The density, formation energy and volume per atom of 18 crystals of two elements appear in the table that follows. They come from calculations with r2SCAN, carried out in VASP.

| crystal | density (g/cm³) | formation energy (eV/atom) | volume per atom (Å³) |
|---|---|---|---|
| Au3Sn (Fm-3m) | 15.2 | 0.027 | 19.3 |
| Nb2W3 (Fmmm) | 14.7 | -0.050 | 16.6 |
| HfN (WC type) | 13.5 | -1.581 | 11.8 |
| Ta2Cu3 (I4/mmm) | 12.9 | 0.131 | 14.2 |
| Ta2Br (C2/m) | 12.6 | 0.111 | 19.5 |
| TaB2 (R-3m) | 11.5 | -0.688 | 9.8 |
| TaP (I4_1md) | 11.2 | -1.008 | 15.8 |
| Ni2Cu5 (C2/m) | 9.3 | 0.029 | 11.1 |
| TiNi3 (P6_3/mmc) | 8.2 | -0.471 | 11.4 |
| FeTe2 (Pnnm) | 8.1 | -0.083 | 21.1 |
| NbC (rock salt) | 7.6 | -0.704 | 11.4 |
| Al3W (I4/mmm) | 7.4 | -0.130 | 14.9 |
| TaSe4 (P4/mcc) | 7.2 | -0.550 | 22.9 |
| Te3Se5 (Pm-3m) | 6.2 | 0.184 | 26.0 |
| SnC5 (P3m1) | 5.7 | 1.178 | 8.7 |
| SrSn2 (P6/mmm) | 5.4 | -0.470 | 33.1 |
| Al2Co (I4_1/amd) | 4.6 | -0.296 | 13.6 |
| TiSi2 (fluorite) | 3.3 | 0.179 | 17.4 |

The volume per atom does not follow the formation energy in any obvious way here. Of all the crystals listed, SrSn2 has the largest volume per atom (33.1 Å³) and SnC5 the smallest (8.7 Å³).